**Table of maximum atomic spin moment, degree of spin polarisation near the Fermi level and density of states near the Fermi level for crystals of space group Pmmm**

This table contains 7 crystals of space group Pmmm. Their maximum atomic spin moment, degree of spin polarisation near the Fermi level and density of states near the Fermi level were not taken from experiment but calculated with PW91 in FLEUR MaX-R8.1. Prior to these calculations, all structures were relaxed with PBE.

| crystal | max. spin moment of an atom (μB) | degree of spin polarisation (%) | DOS within 0.2 eV of the Fermi level (states/eV per atom) |
|---|---|---|---|
| MnCoNiPd | 3.401 | 34.50 | 1.08 |
| MnFeNiPd | 3.443 | 55.52 | 1.05 |
| MnFeCoNi | 3.250 | 60.53 | 0.96 |
| MnFeNiCu | 3.039 | 14.68 | 0.92 |
| LiMnFeNi | 3.388 | 59.32 | 0.75 |
| Fe2Ni5Cu | 2.921 | 53.24 | 0.75 |
| FeCoNiPd | 2.953 | 59.06 | 0.72 |

The maximum atomic spin moment and the density of states near the Fermi level largely increase together: the higher the density of states near the Fermi level, the larger the maximum atomic spin moment in most cases. An exception to this tendency is MnFeNiCu: its density of states near the Fermi level is higher than that of LiMnFeNi (0.92 states/eV per atom against 0.75 states/eV per atom), yet its maximum atomic spin moment is smaller (3.039 μB against 3.388 μB).